Here we look at 9 crystals of space group R3. For each one the table gives density, mean nearest-neighbour distance and lattice parameter c, calculated with optPBE-vdW using VASP 6.6.1.

| crystal | density (g/cm³) | mean nearest-neighbour distance (Å) | c (Å) |
|---|---|---|---|
| SiBPN4 | 2.497 | 1.5025 | 13.638 |
| Mg2GeSnO6 | 5.137 | 1.9800 | 13.995 |
| Ti3SeS5 | 3.450 | 2.4488 | 17.857 |
| SnPb3O6 | 8.087 | 2.1741 | 18.119 |
| Zr3SeS5 | 3.920 | 2.5965 | 18.204 |
| Hf3SeS5 | 6.028 | 2.5736 | 18.257 |
| Sn3SeS5 | 4.420 | 2.6260 | 18.342 |
| Nb3SeS5 | 4.637 | 2.5035 | 18.409 |
| Sn3TeSe5 | 5.609 | 2.7880 | 19.178 |

On the whole, a larger lattice parameter c goes with a larger mean nearest-neighbour distance in this table. A few crystals may not follow this. The tendency does not hold everywhere. Take Nb3SeS5 and Zr3SeS5. The lattice parameter c of Nb3SeS5 is 18.409 Å and that of Zr3SeS5 is 18.204 Å, so Nb3SeS5 has the larger lattice parameter c. Even so, the mean nearest-neighbour distance of Nb3SeS5 is smaller than that of Zr3SeS5, 2.5035 Å compared with 2.5965 Å. The lattice parameter c rises steadily along Ti3SeS5 17.857 Å, Zr3SeS5 18.204 Å, Hf3SeS5 18.257 Å. Each step replaces one element by the next one down its group. For the lattice parameter c, the two ends of the range are Sn3TeSe5 and SiBPN4. Sn3TeSe5 sits at the top with 19.178 Å, and SiBPN4 sits at the bottom with 13.638 Å. The 6 crystals that contain selenium have a mean lattice parameter c of 18.375 Å. For the rest, the mean is 15.251 Å.